For 7 films with (10-10) faces that contain phosphorus I calculated the density of states near the Fermi level, surface energy and mean nearest-neighbour distance with PBE, using VASP, and collected the results in the table below.

| crystal | crystal structure | film | DOS within 0.2 eV of the Fermi level (states/eV per atom) | surface energy (J/m²) | mean nearest-neighbour distance (Å) |
|---|---|---|---|---|---|
| InP(10-10) | NiAs type | 13.4 Å | 0.473 | 0.6 | 2.7592 |
| In6Sb5P(10-10) | P-3m1 | 7.3 Å | 0.366 | 0.3 | 2.8770 |
| AlIn2P3(10-10) | P-3m1 | 9.9 Å | 0.263 | 0.5 | 2.5231 |
| HfMoP(10-10) | P-62m | 18.0 Å | 0.497 | 2.2 | 2.5643 |
| MgSiP2(10-10) | R-3m | 4.1 Å | 0.397 | 0.7 | 2.3964 |
| VP(10-10) | NiAs type | 13.6 Å | 0.864 | 1.6 | 2.3611 |
| RuMoP(10-10) | P-62m | 10.5 Å | 0.947 | 2.5 | 2.3537 |

On the whole, surface energy and density of states near the Fermi level rise together here. Where the surface energy is higher, the density of states near the Fermi level is usually higher as well. AlIn2P3(10-10) and In6Sb5P(10-10) go against the trend. The surface energy is higher for AlIn2P3(10-10) (0.5 J/m² versus 0.3 J/m²), but the density of states near the Fermi level of AlIn2P3(10-10) (0.263 states/eV per atom) is lower than that of In6Sb5P(10-10) (0.366 states/eV per atom). Averaged over the 3 crystals that contain indium, the density of states near the Fermi level comes to 0.367 states/eV per atom, compared with 0.676 states/eV per atom for the remaining ones.